### Ionisation energy, minimum direct gap and electron affinity calculated for sheets that contain sulfur

For 9 sheets that contain sulfur we calculated the ionisation energy, minimum direct gap and electron affinity with r2SCAN+rVV10, using VASP 6.6.1. The results are collected in the table below. The crystal structures used in these calculations had previously been relaxed with r2SCAN+D3(BJ).

| crystal | form | ionisation energy (eV) | minimum direct gap (eV) | electron affinity (eV) |
|---|---|---|---|---|
| Mo2SeS3 | 2 layers | 5.24 | 1.71 | 4.07 |
| Sb2S3 | single layer | 5.63 | 1.70 | 4.08 |
| LuBiS2O | 2 layers | 4.92 | 0.75 | 4.17 |
| MoS2 | single layer | 6.14 | 1.82 | 4.36 |
| Bi2Te2S | parallel, Te over S | 5.44 | 0.92 | 4.56 |
| PtSn2S6 | 2 layers | 6.61 | 1.97 | 4.91 |
| ZrHf3Se3S5 | single layer | 6.24 | 1.14 | 5.18 |
| ZrHfS4 | 2 layers | 6.74 | 1.48 | 5.26 |
| Zr2HfSnS8 | single layer | 6.87 | 1.63 | 5.58 |

In general, the electron affinity tends to be larger where the ionisation energy is higher. This tendency is not without exceptions. Mo2SeS3 has a higher ionisation energy than LuBiS2O (5.24 eV against 4.92 eV), yet its electron affinity is smaller (4.07 eV against 4.17 eV). The largest electron affinity in the table is that of Zr2HfSnS8 (5.58 eV), and the smallest is that of Mo2SeS3 (4.07 eV). Separating the table into the 3 crystals that contain zirconium and the others gives mean electron affinities of 5.34 eV and 4.36 eV respectively.